Calculated values of the effective electron mass, minimum direct gap and formation energy are reported here for 6 crystals that contain copper. All calculations used PW91 as implemented in SIESTA.

\begin{tabular}{lrrrr}
\hline
crystal & structure & electron mass (mₑ) & minimum direct gap (eV) & formation energy (eV/atom) \\
\hline
GaInCu2O4 & P2/m & 0.4 & 0.4 & -1.20 \\
AlInCu2O4 & P2/m & 0.5 & 1.0 & -1.55 \\
Na3CuI4 & P-43m & 0.3 & 2.4 & -1.21 \\
Na3CuCl4 & P-43m & 0.4 & 2.0 & -1.63 \\
ScInCu2O4 & P2/m & 0.6 & 1.3 & -1.77 \\
Na3CuBr4 & P-43m & 0.4 & 1.9 & -1.44 \\
\hline
\end{tabular}

Formation energy and effective electron mass broadly run against each other in this set, with a higher formation energy usually matched by a smaller effective electron mass. The tendency does not hold for GaInCu2O4 compared with Na3CuI4. Although the formation energy of GaInCu2O4 is higher, −1.20 eV/atom as opposed to −1.21 eV/atom, its effective electron mass of 0.4 mₑ is larger than the 0.3 mₑ of Na3CuI4. The formation energy ranges from −1.77 eV/atom for ScInCu2O4 to −1.20 eV/atom for GaInCu2O4.